The minimum direct gap and formation energy of crystals that contain calcium

The table lists the minimum direct gap and formation energy of 6 crystals that contain calcium. The values were calculated with GAM in VASP. The mean atomic mass is not a calculated result. It follows from the chemical formula.

```
crystal   structure  mean atomic mass (u)  minimum direct gap (eV)  formation energy (eV/atom)
SrCa2Te3      P-3m1                    92                     2.60                       -1.28
SrCa2Se3      P-3m1                    67                     2.95                       -1.64
BaCaSnO4     Cmc2_1                    51                     2.60                       -2.07
SrCa2S3       P-3m1                    44                     3.34                       -1.82
CaSnO3       I4/mcm                    41                     2.06                       -1.95
CaHF         P4/nmm                    20                     2.78                       -2.12
```

Most crystals with a higher formation energy also show a higher mean atomic mass. Compare SrCa2S3 and BaCaSnO4. The formation energy is -1.82 eV/atom for SrCa2S3 and -2.07 eV/atom for BaCaSnO4. The mean atomic mass is 44 u for SrCa2S3 and 51 u for BaCaSnO4. So SrCa2S3 has the higher formation energy but the lower mean atomic mass. The series SrCa2S3 -1.82 eV/atom, SrCa2Se3 -1.64 eV/atom, SrCa2Te3 -1.28 eV/atom shows a steady rise in the formation energy down the group.